### Mean nearest-neighbour distance, density and lattice parameter c across crystals of the NiAs type

The table below lists the mean nearest-neighbour distance, density and lattice parameter c of 16 crystals of the NiAs type, calculated with MACE-MPA-0 in MACE.

<table>
<tr><th>crystal</th><th>mean nearest-neighbour distance (Å)</th><th>density (g/cm³)</th><th>c (Å)</th></tr>
<tr><td>CaSi</td><td>3.053</td><td>2.268</td><td>8.9877</td></tr>
<tr><td>TmSb</td><td>3.097</td><td>8.140</td><td>7.4054</td></tr>
<tr><td>CdTe</td><td>3.074</td><td>6.860</td><td>7.1463</td></tr>
<tr><td>ScTe</td><td>2.948</td><td>5.596</td><td>6.9987</td></tr>
<tr><td>ZrS</td><td>2.637</td><td>5.778</td><td>6.9759</td></tr>
<tr><td>InSn</td><td>3.098</td><td>6.529</td><td>6.9639</td></tr>
<tr><td>CdSe</td><td>2.881</td><td>6.648</td><td>6.7625</td></tr>
<tr><td>PtPb</td><td>2.835</td><td>14.498</td><td>5.5759</td></tr>
<tr><td>PtSn</td><td>2.778</td><td>12.448</td><td>5.5524</td></tr>
<tr><td>PtGe</td><td>2.610</td><td>12.685</td><td>5.4307</td></tr>
<tr><td>NbPt</td><td>2.695</td><td>12.457</td><td>5.3746</td></tr>
<tr><td>WSb</td><td>2.747</td><td>11.783</td><td>5.3337</td></tr>
<tr><td>NbC</td><td>2.246</td><td>7.686</td><td>5.2391</td></tr>
<tr><td>CoSe</td><td>2.478</td><td>7.628</td><td>5.1791</td></tr>
<tr><td>SiC</td><td>2.085</td><td>3.674</td><td>4.9138</td></tr>
<tr><td>RhB</td><td>2.146</td><td>9.213</td><td>4.1683</td></tr>
</table>

We can see a general tendency here: where the mean nearest-neighbour distance is larger, the lattice parameter c is mostly larger as well. InSn is one case that doesn't fit. Its mean nearest-neighbour distance of 3.098 Å is larger than the 3.053 Å of CaSi. Its lattice parameter c of 6.9639 Å is smaller than the 8.9877 Å of CaSi. Along PtGe 2.610 Å, PtSn 2.778 Å, PtPb 2.835 Å, where only one element changes and it descends its group, the mean nearest-neighbour distance increases at every step. The mean nearest-neighbour distance ranges from 2.085 Å for SiC up to 3.098 Å for InSn.